For 13 crystals that contain oxygen, the band gaps were calculated with revTPSS, using VASP, and are collected in the table that follows. Before these calculations, the structures were relaxed with a different method, r2SCAN. It should be kept in mind that the mean atomic mass follows from the formula alone and is not a computed result.

| crystal | structure | band gap (eV) | mean atomic mass (u) |
|---|---|---|---|
| WMoS3O | Amm2 | 0.0 | 65 |
| LaInO3 | Pnma | 2.9 | 60 |
| ReWO6 | Cmmm | 0.0 | 58 |
| CdSnO3 | R3m | 0.0 | 56 |
| ZrHfO4 | Cmmm | 3.8 | 56 |
| SnO2 | P4_2/mnm | 1.2 | 50 |
| K4PbO4 | P-1 | 2.0 | 48 |
| CaSc2HfO6 | P4/mmm | 1.7 | 40 |
| GaSnBO4 | Pnma | 3.1 | 38 |
| CaMoO4 | I4_1/a | 3.5 | 33 |
| TiO | C2/m | 0.0 | 32 |
| TiGeO4 | P-42_1m | 1.6 | 31 |
| MgZnO2 | R3m | 1.6 | 30 |

For these crystals, knowing the mean atomic mass tells us little about the band gap.